# Calculated density, elastic constant C13, elastic constant C33 and elastic constant C11 of crystals of space group R-3m

The density, elastic constant C13, elastic constant C33 and elastic constant C11 given here for 8 crystals of space group R-3m are results of PET-OMat-S calculations run in UPET.

| crystal | density (g/cm³) | C13 (GPa) | C33 (GPa) | C11 (GPa) |
|---|---|---|---|---|
| AuBiSe2 | 9.48 | 51.87 | 72.25 | 77.7 |
| AlInAu2O4 | 9.36 | 98.36 | 375.56 | 177.9 |
| Ta2Nb2WSi5 | 8.55 | 139.08 | 179.35 | 217.8 |
| Y2AlAg5 | 7.57 | 64.47 | 103.81 | 93.3 |
| CdPb3Se2S2 | 7.40 | 41.01 | 77.39 | 68.7 |
| CaPbTe2 | 6.07 | 28.14 | 58.44 | 61.8 |
| Al4CdPt | 5.97 | 64.75 | 118.94 | 126.2 |
| Al4CoNi | 4.12 | 82.02 | 167.01 | 167.0 |

AuBiSe2 has the highest density in the set, 9.48 g/cm³, while Al4CoNi has the lowest density, 4.12 g/cm³. The density and the elastic constant C11 appear unrelated across these crystals. The density is almost equal for AuBiSe2 and AlInAu2O4, at 9.48 g/cm³ and 9.36 g/cm³. Their elastic constants C11 differ clearly, at 77.7 GPa and 177.9 GPa.